Crystals that contain silver compared by formation energy, shear modulus, elastic constant C33 and elastic constant C44

The formation energy, shear modulus, elastic constant C33 and elastic constant C44 of 13 crystals that contain silver were calculated with PBE in Quantum ESPRESSO and are gathered in the table that follows.

\begin{tabular}{lrrrrr}
\hline
crystal & structure & formation energy (eV/atom) & shear modulus (GPa) & C33 (GPa) & C44 (GPa) \\
\hline
AgMo3 & P4/mmm & 0.4309 & 59.51 & 208.91 & 93.1 \\
CoAg & P4/nmm & 0.2278 & 45.66 & 150.95 & 60.2 \\
AgPt & P4/mmm & 0.0540 & 41.61 & 192.31 & 50.5 \\
Li7Ag2N3 & R-3m & -0.2507 & 37.26 & 219.55 & 22.7 \\
LiAgO & P4/mmm & -0.9044 & 32.90 & 320.95 & 19.0 \\
AgAu & P4/mmm & -0.0592 & 27.75 & 139.15 & 37.5 \\
CaAg2IN & P4/mmm & -0.2238 & 22.55 & 87.88 & 24.5 \\
AgAuSn & I4/mmm & -0.1069 & 18.02 & 102.56 & 24.3 \\
ScAgF4 & R-3m & -2.8849 & 17.62 & 97.17 & 14.5 \\
LiAgF2 & P3m1 & -1.9148 & 13.87 & 148.79 & 8.7 \\
Li4AgCl5 & I4/mmm & -1.5538 & 13.81 & 41.71 & 14.8 \\
CuAgCl2 & R3m & -0.4218 & 5.61 & 71.48 & 3.8 \\
AgHF2 & R-3m & -1.3050 & 4.99 & 57.36 & 4.0 \\
\hline
\end{tabular}

At 93.1 GPa, the elastic constant C44 of AgMo3 is the highest listed, whereas that of CuAgCl2, at 3.8 GPa, is the lowest. The elastic constant C44 and the shear modulus move largely in step, and a higher shear modulus is found mostly among the crystals whose elastic constant C44 is higher. Compare AgAu with Li7Ag2N3. The former has the higher elastic constant C44, 37.5 GPa against 22.7 GPa, but its shear modulus is lower, 27.75 GPa against 37.26 GPa.